Calculated minimum direct gap, surface energy, electron affinity and ionisation energy for 6 films with (010) faces. Method PW91, program SIESTA.

```json
[
  {"crystal": "TaInO4(010)", "crystal structure": "P2/c", "film": "17.4 Å", "minimum direct gap (eV)": 2.943, "surface energy (J/m²)": 0.758, "electron affinity (eV)": 4.1, "ionisation energy (eV)": 6.995},
  {"crystal": "GaIn2Sb3(010)", "crystal structure": "Imm2", "film": "13.8 Å", "minimum direct gap (eV)": 0.273, "surface energy (J/m²)": 0.413, "electron affinity (eV)": 4.1, "ionisation energy (eV)": 4.351},
  {"crystal": "BaSbBr(010)", "crystal structure": "Fdd2", "film": "10.2 Å", "minimum direct gap (eV)": 0.260, "surface energy (J/m²)": 0.282, "electron affinity (eV)": 3.2, "ionisation energy (eV)": 3.474},
  {"crystal": "CuSbS2(010)", "crystal structure": "Pnma", "film": "9.6 Å", "minimum direct gap (eV)": 0.917, "surface energy (J/m²)": 0.330, "electron affinity (eV)": 4.3, "ionisation energy (eV)": 4.990},
  {"crystal": "YTaO4(010)", "crystal structure": "P2/c", "film": "10.8 Å", "minimum direct gap (eV)": 4.191, "surface energy (J/m²)": 0.680, "electron affinity (eV)": 3.3, "ionisation energy (eV)": 7.390},
  {"crystal": "Au2O3(010)", "crystal structure": "Fdd2", "film": "9.7 Å", "minimum direct gap (eV)": 0.201, "surface energy (J/m²)": 1.235, "electron affinity (eV)": 6.3, "ionisation energy (eV)": 6.488}
]
```

Range of surface energy: from 0.282 J/m² for BaSbBr(010) to 1.235 J/m² for Au2O3(010). In most rows a higher surface energy goes with a higher ionisation energy. Au2O3(010) vs YTaO4(010): the surface energy of Au2O3(010) is higher (1.235 J/m² vs 0.680 J/m²), its ionisation energy lower (6.488 eV vs 7.390 eV). Contrary to the trend. 3 crystals contain oxygen. Their mean surface energy is 0.891 J/m², against 0.342 J/m² for the rest.